### Memo on minimum direct gap and refractive index at 589 nm of crystals that contain zinc

The table below lists the minimum direct gap and refractive index at 589 nm of 9 crystals that contain zinc, which I calculated with r2SCAN in VASP.

```
crystal       structure  minimum direct gap (eV)  refractive index at 589 nm
Zn2SiO4           I-42d                    3.472                         1.8
Zn4SiGeO8           I-4                    3.043                         1.9
Mg3ZnSe4          P-43m                    2.805                         2.3
Zn2GeO4           I-42d                    2.524                         2.0
MgZnGa2In2O8         Pm                    2.218                         2.0
ZnGa2In2CdO8         Pm                    1.411                         2.1
ZnSnP2            I-42d                    1.268                         4.0
ZnCu2GeS4           I-4                    1.034                         3.0
ZnCu2GeS4         I-42m                    0.790                         3.0
```

Of all entries, ZnSnP2 shows the highest refractive index at 589 nm (4.0), while Zn2SiO4 shows the lowest refractive index at 589 nm (1.8). Sorting the table by minimum direct gap puts most crystals in roughly the reverse order by refractive index at 589 nm, so a larger minimum direct gap usually means a lower refractive index at 589 nm.

Not every crystal fits. Compared with MgZnGa2In2O8, Mg3ZnSe4 has a larger minimum direct gap (2.805 eV versus 2.218 eV) but a higher refractive index at 589 nm (2.3 versus 2.0). Mean refractive index at 589 nm: 2.0 for the 5 crystals that contain oxygen, 3.1 for the others.